In GPAW 26.7.0, we ran PBEsol calculations on 11 point defects in crystals that contain silicon. The table holds the resulting maximum shift of a host atom and outward shift of the neighbours.

| crystal | crystal structure | defect | max. shift of a host atom (Å) | mean outward shift of neighbours (Å) |
|---|---|---|---|---|
| SiGe2 | C2/m | Si vacancy (next to 2 Ge and 2 Si), cell of 35 atoms | 1.979 | -0.5 |
| Si2Ge | C2/m | Ge vacancy, −3% biaxial strain in the (001) plane, cell of 35 atoms | 0.544 | -0.4 |
| Si3Ge5 | Pmm2 | Si vacancy (next to 3 Ge and 1 Si), +0.75% biaxial strain in the (100) plane, cell of 31 atoms | 0.274 | -0.2 |
| Si10GeSn | Cm | Si vacancy (site 8 of 10), cell of 35 atoms | 0.374 | -0.2 |
| Si3Ge4Sn3 | Cm | Ge-on-Sn antisite (site 2 of 3), cell of 30 atoms | 0.133 | -0.1 |
| Si2Ge3Sn | Cm | Ge-on-Sn antisite (site 2 of 2), cell of 24 atoms | 0.150 | -0.1 |
| Ta2NbSi6 | C222 | Ta vacancy, cell of 35 atoms | 0.172 | -0.1 |
| SiGe3 | Imm2 | Si-on-Ge antisite (next to 2 Ge and 2 Si), cell of 32 atoms | 0.043 | 0.0 |
| Si3Ge3N8 | R-3m | N vacancy (next to 1 Ge and 3 Si), cell of 27 atoms | 0.130 | 0.0 |
| SiGeO4 | P2_1 | Ge-on-Si antisite, cell of 24 atoms | 0.164 | 0.1 |
| Si4Ge5Sn | Imm2 | Sn-on-Ge antisite (site 1 of 5), cell of 30 atoms | 0.125 | 0.1 |

The largest maximum shift of a host atom in the table belongs to the Si vacancy in SiGe2 and the smallest maximum shift of a host atom to the Si-on-Ge antisite in SiGe3. On the whole, the maximum shift of a host atom falls as the outward shift of the neighbours rises: where the outward shift of the neighbours is larger, the maximum shift of a host atom is mostly smaller. One exception is the Ge-on-Si antisite in SiGeO4, whose outward shift of the neighbours of 0.1 Å is larger than the -0.1 Å of the Ge-on-Sn antisite in Si3Ge4Sn3, whilst its maximum shift of a host atom, 0.164 Å, is larger than 0.133 Å.